Table: maximum gap near the Fermi level, change in volume per atom and distance to the site's neighbours for point defects in crystals that contain silicon

Here we collect 15 point defects in crystals that contain silicon and their maximum gap near the Fermi level, change in volume per atom and distance to the site's neighbours. Every value was calculated with PBE, using VASP 6.6.1.

| crystal | crystal structure | defect | max. gap near the Fermi level (eV) | change in volume (%) | mean distance to neighbours (Å) |
|---|---|---|---|---|---|
| Si2SnC3 | Imm2 | P-doped, cell of 30 atoms | 0.7 | 3.5 | 2.1899 |
| ZrHfSi2O8 | I-4m2 | In-doped, cell of 48 atoms | 4.4 | 3.1 | 1.9910 |
| Si3Ge2O10 | C2 | Al-doped, cell of 30 atoms | 4.4 | 2.6 | 1.7526 |
| SiGeO4 | C2 | P-doped, cell of 36 atoms | 1.6 | 2.3 | 2.2925 |
| Mg2SiGeN4 | Pc | Ga-doped, cell of 32 atoms | 3.0 | 2.1 | 1.9490 |
| SiGeSn2O8 | Cmm2 | Sb-doped, cell of 24 atoms | 0.5 | 1.7 | 2.0925 |
| HfTiSi2C4 | P3m1 | Ga-doped, cell of 32 atoms | 1.0 | 1.3 | 2.0876 |
| VCoSi | half-Heusler | Ga-doped, cell of 24 atoms | 0.5 | 0.9 | 2.4035 |
| Si5SnC6 | P31m | Al-doped, cell of 36 atoms | 2.5 | 0.9 | 2.0235 |
| TiSiN2O | Cm | 16.7% F | 2.1 | 0.1 | 1.9392 |
| Si5Ge | P2/m | P-doped, cell of 24 atoms | 0.3 | -0.9 | 2.3781 |
| SiC | R3m | 14.3% N | 0.8 | -1.1 | 1.8838 |
| ZrPtSi | half-Heusler | V-doped, cell of 24 atoms | 0.7 | -1.6 | 2.5462 |
| SiO2 | C2/c | B-doped, cell of 24 atoms | 5.4 | -3.5 | 1.4703 |
| Si7Ge3 | Imm2 | C-doped, cell of 30 atoms | 0.5 | -4.6 | 2.0074 |

V-doped ZrPtSi comes out with the largest distance to the site's neighbours, at 2.5462 Å, while B-doped SiO2 has the smallest distance to the site's neighbours, at 1.4703 Å. There is a rough trend that the distance to the site's neighbours is smaller where the maximum gap near the Fermi level is larger. P-doped SiGeO4 and C-doped Si7Ge3 go the other way. Although the maximum gap near the Fermi level of P-doped SiGeO4 (1.6 eV) is larger than that of C-doped Si7Ge3 (0.5 eV), the distance to the site's neighbours of P-doped SiGeO4 (2.2925 Å) is larger than that of C-doped Si7Ge3 (2.0074 Å). The mean distance to the site's neighbours is 1.9230 Å for the 6 crystals that contain oxygen and 2.1632 Å for all other crystals in the table.